Calculated Poisson's ratio, elastic constant C44, effective electron mass and elastic constant C33 for crystals that contain selenium

The following table gives calculated values of Poisson's ratio, elastic constant C44, effective electron mass and elastic constant C33 for 6 crystals that contain selenium. All calculations used HISS and were run in the unnamed plane-wave code.

```
crystal,Poisson's ratio,C44 (GPa),electron mass (mₑ),C33 (GPa)
LiGaSe2 (I-42d),0.29,31.9,0.26,61.1
Mg2AlAgSe4 (I-42m),0.34,26.6,0.20,66.1
MgAg2SiSe4 (I-42m),0.36,21.8,0.19,70.0
MgCu2SiSe4 (I-42m),0.32,36.7,0.19,81.1
Zn2SeO (P-4m2),0.33,44.4,0.18,108.3
Cd2SeO (P-4m2),0.39,20.5,0.14,71.2
```

The elastic constant C33 is highest for Zn2SeO and lowest for LiGaSe2, at 108.3 GPa and 61.1 GPa respectively. A higher elastic constant C33 mostly goes with a smaller effective electron mass in this table. The trend does not hold for every pair. MgCu2SiSe4 has the higher elastic constant C33 (81.1 GPa against 71.2 GPa), yet its effective electron mass is larger than that of Cd2SeO (0.19 mₑ against 0.14 mₑ).